# Calculation of work function and density of states near the Fermi level for films that contain ruthenium

This table contains 7 films that contain ruthenium. Their work function and density of states near the Fermi level were computed in SIESTA with PW91. Prior to these calculations, all structures were relaxed with PBE.

```
crystal,crystal structure,film,work function (eV),DOS within 0.2 eV of the Fermi level (states/eV per atom)
RuSi(110),CsCl type,8.3 Å,4.8,0.423
NiRuSi4(101),P4/mmm,9.6 Å,4.9,0.542
La2CoRuO6(010),P2_1/c,8.6 Å,4.0,0.573
Ta2NbRu3(110),P4/mmm,8.7 Å,4.3,0.645
RuMoN2(11-20),P6_3/mmc,4.3 Å,4.2,0.805
CoRu(001),P2/m,6.4 Å,4.8,1.584
NiRu(10-10),R-3m,3.8 Å,4.5,2.147
```

The lowest density of states near the Fermi level was calculated for RuSi(110) and the highest for NiRu(10-10), with values of 0.423 states/eV per atom and 2.147 states/eV per atom respectively. Across these crystals, the density of states near the Fermi level gives no clear indication of the work function.